A table of band gap on the k-point mesh and formation energy for crystals that contain chromium

Below are 10 crystals that contain chromium with their band gap on the k-point mesh and formation energy, calculated with PBE+U using VASP. Zero stands for any gap under 0.1 eV.

| crystal | structure | gap on the k-point mesh (eV) | formation energy (eV/atom) |
|---|---|---|---|
| CrInNi2O5 | Cmcm | 0.8 | −1.508 |
| CrCo3Ge2O8 | Imma | 0.0 | −1.724 |
| CrNi2P2O9 | Iba2 | 0.8 | −2.127 |
| V3Zn2CrO8 | R3m | 1.9 | −2.339 |
| Ba3CrRhO6 | R-3c | 2.0 | −2.495 |
| Ba2SrCr3O9 | P1 | 1.0 | −2.570 |
| YCrFeO4 | C2 | 1.5 | −2.608 |
| NaHfCrO4 | Pmc2_1 | 2.9 | −2.976 |
| Ba3LuCrO6 | R-3c | 3.4 | −3.150 |
| CaSmCrO4 | Cmc2_1 | 3.3 | −3.174 |

- The range of formation energy runs from −3.174 eV/atom for CaSmCrO4 up to −1.508 eV/atom for CrInNi2O5.
- Where the band gap on the k-point mesh is larger, the formation energy is usually lower.
- V3Zn2CrO8 and Ba2SrCr3O9 go against this. V3Zn2CrO8 has the larger band gap on the k-point mesh (1.9 eV against 1.0 eV), yet its formation energy is higher (−2.339 eV/atom against −2.570 eV/atom).